So what's in the table: 8 point defects in crystals that contain niobium, with density of states near the Fermi level, outward shift of the neighbours and maximum shift of a host atom for each, worked out using r2SCAN in VASP 6.6.1.

| crystal | crystal structure | defect | DOS within 0.4 eV of the Fermi level (states/eV per atom) | mean outward shift of neighbours (Å) | max. shift of a host atom (Å) |
|---|---|---|---|---|---|
| Ta2NbVC4 | Pmm2 | Nb-on-C antisite (site 4 of 4), cell of 32 atoms | 0.378 | 0.22 | 0.68 |
| Nb2PC | P6_3/mmc | P-on-C antisite, cell of 32 atoms | 0.349 | 0.17 | 0.17 |
| Nb3Sn | Pm-3n | Sn-on-Nb antisite, cell of 32 atoms | 0.857 | 0.06 | 0.11 |
| TaNbC2 | P4/mmm | Ta vacancy, cell of 31 atoms | 0.302 | 0.03 | 0.08 |
| ZrNbO4 | P-4m2 | Zr-on-Nb antisite, cell of 24 atoms | 0.408 | 0.03 | 0.28 |
| NbN | NiAs type | N vacancy, cell of 35 atoms | 0.250 | 0.01 | 0.03 |
| Ti2NbAl9 | C2/m | Al vacancy (site 4 of 4), cell of 23 atoms | 0.484 | -0.01 | 0.05 |
| NbAl6W | Cmmm | Al vacancy (site 3 of 3), cell of 31 atoms | 0.134 | -0.03 | 0.07 |

Roughly speaking, crystals with a larger outward shift of the neighbours tend to have a larger maximum shift of a host atom too. One exception is the N vacancy in NbN against the Al vacancy in NbAl6W: the N vacancy in NbN has the larger outward shift of the neighbours (0.01 Å versus -0.03 Å), but its maximum shift of a host atom is smaller, 0.03 Å versus 0.07 Å. Of the crystals listed, 3 contain carbon. Their maximum shift of a host atom averages 0.31 Å, against 0.11 Å for the remaining ones. The range of maximum shift of a host atom runs from 0.03 Å for the N vacancy in NbN up to 0.68 Å for the Nb-on-C antisite in Ta2NbVC4.